Computed work function and density of states near the Fermi level for films with (100) faces

Listed here are 16 films with (100) faces together with their work function and density of states near the Fermi level. All values were obtained from vdW-DF-C09 calculations carried out in SIESTA. The geometries come from an earlier relaxation with PBE.

```
crystal          crystal structure    film  work function (eV)  DOS within 0.2 eV of the Fermi level (states/eV per atom)
Ti2Si3Ge(100)                   C2   8.5 Å               4.156                                                      0.479
Al4CuRu(100)                  I422  12.0 Å               4.082                                                      0.506
NiIrSi2(100)                Pmn2_1   7.0 Å               4.813                                                      0.504
NbPd2MoSi2(100)             Pmn2_1   7.4 Å               4.384                                                      0.728
MgMnGe(100)                 P4/nmm   5.8 Å               3.927                                                      0.699
TiSi(100)                     Pnma  13.1 Å               2.836                                                      0.529
SrCoAgAs2(100)              P4/nmm   8.7 Å               3.583                                                      0.692
Ta4NbC5(100)                  C2/m   4.6 Å               4.257                                                      0.453
RuWN(100)                   P4/nmm   4.2 Å               4.476                                                      0.709
NiSi(100)                     Pnma  13.0 Å               4.831                                                      0.443
CoNiSi2(100)                Pmn2_1   7.9 Å               4.531                                                      0.481
LaCoSi(100)                 P4/nmm  10.1 Å               2.727                                                      0.567
LiFeAs(100)                 P4/nmm   3.8 Å               4.095                                                      0.600
ZrHfSi4(100)                  Pmma   7.3 Å               4.207                                                      0.414
Co2Cu4Ag(100)                 C2/m  10.5 Å               4.599                                                      0.783
TaNbN2(100)                   Imm2   8.9 Å               3.993                                                      0.537
```

A trend linking the density of states near the Fermi level to the work function cannot be discerned among these values. For the 3 crystals that contain nickel, the mean work function comes to 4.725 eV, whereas the other crystals average 3.948 eV. In terms of density of states near the Fermi level, TiSi(100) (0.529 states/eV per atom) and TaNbN2(100) (0.537 states/eV per atom) are almost indistinguishable. Their work function, however, is 2.836 eV and 3.993 eV respectively.